The following table summarises calculated minimum optical phonon frequency, maximum zone-centre phonon frequency without LO shift and lattice parameter a for 11 crystals with the antifluorite structure, obtained with MACE-MPA-0 in MACE. Unlike the other columns, the mean atomic mass does not come from the calculations. It is fixed by the formula of each crystal.

```
crystal  min. optical phonon at Γ (cm⁻¹)  mean atomic mass (u)  max. phonon at Γ, no LO shift (cm⁻¹)  a (Å)
Be2C                                 568                 10.01                                 598.6  4.265
Li2O                                 348                  9.96                                 445.2  4.663
Cu2O                                -237                 47.70                                 115.7  5.176
Mg2C                                 299                 20.21                                 304.2  5.457
Ti2Ni                                173                 51.48                                 204.6  5.796
Al2Rh                                228                 52.29                                 297.6  5.869
Al2Ir                                221                 82.06                                 312.1  5.889
Hf2Ni                                 81                138.56                                 106.6  6.206
In2Pt                                127                141.57                                 129.8  6.478
Li2Te                                251                 47.16                                 294.3  6.515
Al2Sn                                164                 57.56                                 166.1  6.642
```

On the whole, the lattice parameter a follows the mean atomic mass, with crystals of higher mean atomic mass mostly showing a larger lattice parameter a. Comparing Al2Rh with Li2Te shows a departure from the tendency: Al2Rh has the higher mean atomic mass (52.29 u versus 47.16 u) but the smaller lattice parameter a (5.869 Å versus 6.515 Å). Comparing Cu2O with Li2Te is instructive here: their mean atomic mass differs only slightly, 47.70 u against 47.16 u, while their lattice parameter a is clearly different, 5.176 Å against 6.515 Å. Among all entries, the largest lattice parameter a is found for Al2Sn and the smallest lattice parameter a for Be2C, with values of 6.642 Å and 4.265 Å respectively.

An imaginary phonon frequency is shown in the table as a negative value. Any such value means that this form of the structure is not stable.